Here we turn to 11 crystals that contain fluorine. Their volume per atom and density, as calculated with PET-OMAD-S in UPET, are listed in the table that follows. Only the mean atomic mass stands apart from the calculated values, because it is determined by the formula.

| crystal | structure | volume per atom (Å³) | mean atomic mass (u) | density (g/cm³) |
|---|---|---|---|---|
| K2ClF | P4/mmm | 25.72 | 33 | 2.141 |
| Na2BrF | P4/mmm | 20.74 | 36 | 2.900 |
| LiTaF6 | R-3 | 15.16 | 38 | 4.132 |
| Na4Br3F | Pm-3m | 23.62 | 44 | 3.081 |
| BaSnF6 | R-3 | 14.64 | 46 | 5.248 |
| CdF2 | fluorite | 13.05 | 50 | 6.379 |
| Y2BrNF2 | P-6m2 | 17.32 | 52 | 4.948 |
| Cs2CuSbF6 | P4/mmm | 18.67 | 57 | 5.025 |
| Cs2RbInF6 | Fm-3m | 21.02 | 58 | 4.583 |
| SrPbF4 | P4/mmm | 16.52 | 62 | 6.212 |
| Rb4Br3F | Pm-3m | 36.96 | 75 | 3.373 |

- The volume per atom ranges from 13.05 Å³ for CdF2 up to 36.96 Å³ for Rb4Br3F.
- We can see a general tendency here: where the density is higher, the volume per atom is mostly smaller.
- Looking closely, Cs2CuSbF6 and LiTaF6 do not fit the pattern. The density is 5.025 g/cm³ for Cs2CuSbF6 and 4.132 g/cm³ for LiTaF6, while the volume per atom is 18.67 Å³ for Cs2CuSbF6 and 15.16 Å³ for LiTaF6, so the volume per atom of Cs2CuSbF6 is larger.
- Although Cs2CuSbF6 has the larger volume per atom, it is the denser of the two, because its atoms are heavier on average: 57 u against 38 u for LiTaF6. Since density is the mean atomic mass divided by the volume per atom, this difference in mass accounts for the result.
- Among the crystals, 4 contain bromine. Their volume per atom averages 24.66 Å³, and that of the others averages 17.83 Å³.